Below are 6 crystals of space group Im-3m. The volume per atom and density in the table come from LDA calculations run in VASP 6.6.1. The calculations do not produce the mean atomic mass. It is taken from the formula.

| crystal | volume per atom (Å³) | density (g/cm³) | mean atomic mass (u) |
|---|---|---|---|
| AuSb3 | 24.86 | 9.4 | 140.6 |
| C | 7.01 | 2.8 | 12.0 |
| Li5Pb3 | 19.13 | 7.1 | 82.0 |
| Li5Os3 | 11.58 | 10.9 | 75.7 |
| NiHg4 | 20.93 | 13.7 | 172.2 |
| Mo3Sb7 | 21.37 | 8.9 | 114.0 |

C sits at the low end with a density of 2.8 g/cm³, and NiHg4 at the high end with 13.7 g/cm³. There is a tendency for the mean atomic mass to be higher where the density is higher. An exception to this is Li5Os3 compared with Mo3Sb7. Its density is higher (10.9 g/cm³ against 8.9 g/cm³), and still its mean atomic mass (75.7 u) is lower than that of Mo3Sb7 (114.0 u). Although the atoms in Mo3Sb7 are heavier, Mo3Sb7 has the lower density because they take up more room, 21.37 Å³ per atom compared with 11.58 Å³ for Li5Os3. Since density is mean atomic mass over volume per atom, that accounts for it fully.